**Results for sheets that contain selenium: mean nearest-neighbour distance and work function**

With VASP, the mean nearest-neighbour distance and work function were computed at the PBEsol level for 13 sheets that contain selenium, which are collected in the following table.

| crystal | mean nearest-neighbour distance (Å) | work function (eV) |
|---|---|---|
| GaSbTe2Se | 2.7934 | 4.929 |
| Zr2Te3Se | 2.7718 | 4.929 |
| Zr2Hf2Te5Se3 | 2.7410 | 4.933 |
| ZrTiTe3Se | 2.7008 | 5.003 |
| Zr2Hf2Te3Se3S2 | 2.6551 | 5.102 |
| ZrHf2TiTeSe7 | 2.6224 | 5.160 |
| Zr2TeSeS2 | 2.6173 | 5.010 |
| Zr2Ti2TeSe7 | 2.5868 | 5.237 |
| Hf2TiSe6 | 2.5831 | 5.252 |
| NbWMoSe6 | 2.5334 | 5.417 |
| TiSeS | 2.4408 | 5.429 |
| Mo3Se2S4 | 2.4167 | 5.214 |
| Ge2Sn2Se5O3 | 2.2524 | 5.269 |

Among the listed crystals, the mean nearest-neighbour distance of GaSbTe2Se is largest and that of Ge2Sn2Se5O3 is smallest, with 2.7934 Å and 2.2524 Å respectively. The mean nearest-neighbour distance and the work function largely run in opposite directions: the larger the work function, the smaller the mean nearest-neighbour distance in most cases. One deviation is found for Hf2TiSe6 and Mo3Se2S4. The work function is 5.252 eV for Hf2TiSe6 and 5.214 eV for Mo3Se2S4, while the mean nearest-neighbour distance is 2.5831 Å and 2.4167 Å, so the mean nearest-neighbour distance of Hf2TiSe6 is larger despite its larger work function. An additional exception is observed when TiSeS is compared with Ge2Sn2Se5O3. The work function of TiSeS is larger (5.429 eV against 5.269 eV), whereas its mean nearest-neighbour distance (2.4408 Å) is larger than that of Ge2Sn2Se5O3 (2.2524 Å).